### Survey of point defects in crystals that contain scandium: defect formation energy and gap between filled and empty levels

Calculations with PBEsol in VASP 6.6.1 give the defect formation energy and gap between filled and empty levels of the 17 point defects in crystals that contain scandium listed below.

| crystal | crystal structure | defect | defect formation energy (eV) | gap between filled and empty levels (eV) |
|---|---|---|---|---|
| YScTa2O8 | P2 | O vacancy (next to 2 Ta and 1 Y), cell of 23 atoms | 6.0 | 1.1 |
| Sc2AlInO6 | R3 | In-on-Sc antisite (site 1 of 2), cell of 40 atoms | 5.0 | 3.5 |
| Y3Sc2GaN6 | P3m1 | Ga-on-Sc antisite (site 1 of 2), cell of 36 atoms | 4.3 | 0.4 |
| ScAlN2 | P3m1 | N vacancy (next to 1 Al and 3 Sc), cell of 35 atoms | 4.2 | 0.3 |
| ScNbGe2O8 | I-4 | O vacancy (site 1 of 2), cell of 23 atoms | 3.8 | 1.5 |
| Sc2Sn2O7 | Fd-3m | Sc interstitial, cell of 45 atoms | 3.1 | 0.0 |
| YScAl2In2N6 | P3m1 | N vacancy (site 2 of 6), cell of 35 atoms | 2.7 | 0.0 |
| Sc2AlIn2N5 | R3m | Al-on-Sc antisite (site 2 of 2), cell of 40 atoms | 1.9 | 1.5 |
| YScAl2N4 | P2/m | Al-on-Sc antisite, cell of 32 atoms | 1.9 | 0.8 |
| ScBiTeO2 | Fmm2 | Bi-on-Te antisite, −2% biaxial strain in the (110) plane, cell of 25 atoms | 1.6 | 0.0 |
| Sc2InN3 | P-3m1 | F interstitial, cell of 25 atoms | 1.2 | 0.0 |
| Sc2O3 | R-3c | O interstitial, cell of 41 atoms | 1.2 | 3.8 |
| Ba2ScCuO4 | P4/mmm | Sc interstitial, cell of 33 atoms | 1.0 | 0.8 |
| ScAlAsP | Pmn2_1 | Al interstitial, cell of 33 atoms | -0.1 | 0.0 |
| LaLuSc2Se6 | P3m1 | La-on-Sc antisite (site 1 of 2), cell of 30 atoms | -0.9 | 0.8 |
| Sc2AlInN4 | Pmm2 | Al-on-In antisite, cell of 32 atoms | -3.0 | 1.2 |
| ScZnInO4 | R3m | Sc-on-Zn antisite, cell of 28 atoms | -3.9 | 0.0 |

The O vacancy in YScTa2O8 has the highest defect formation energy in the table, 6.0 eV, and the Sc-on-Zn antisite in ScZnInO4 has the lowest, at -3.9 eV. No clear connection between the gap between filled and empty levels and the defect formation energy appears among these crystals. A mean defect formation energy of 3.7 eV holds for the 4 crystals that contain yttrium, against 1.2 eV for the rest.

The defects are neutral, and their energies refer to atoms exchanged with the pure elements.